Crystals of space group Fm-3m compared by Debye temperature, elastic constant C12, shear modulus and formation energy

The following table collects calculated Debye temperature, elastic constant C12, shear modulus and formation energy for 6 crystals of space group Fm-3m. We obtain them with PBE in VASP.

| crystal | elastic Debye temperature (K) | C12 (GPa) | shear modulus (GPa) | formation energy (eV/atom) |
|---|---|---|---|---|
| BaTi2PbO6 | 531.8 | 111 | 98.41 | -2.69 |
| Ba2ZrTiO6 | 549.6 | 92 | 97.27 | -3.19 |
| KLaSn2O6 | 513.6 | 81 | 85.37 | -2.01 |
| Li6CdCl8 | 306.4 | 20 | 15.56 | -1.68 |
| PrCd3 | 158.4 | 41 | 15.20 | -0.31 |
| K2ReBr6 | 115.2 | 8 | 5.11 | -1.07 |

When we move to crystals whose formation energy is higher, the Debye temperature mostly becomes lower. Compare PrCd3 with K2ReBr6: the formation energy is -0.31 eV/atom for PrCd3 and -1.07 eV/atom for K2ReBr6, while the Debye temperature is 158.4 K and 115.2 K. So the crystal with the higher formation energy here has the higher Debye temperature. Of all entries, PrCd3 has the highest formation energy, at -0.31 eV/atom, and Ba2ZrTiO6 the lowest formation energy, at -3.19 eV/atom.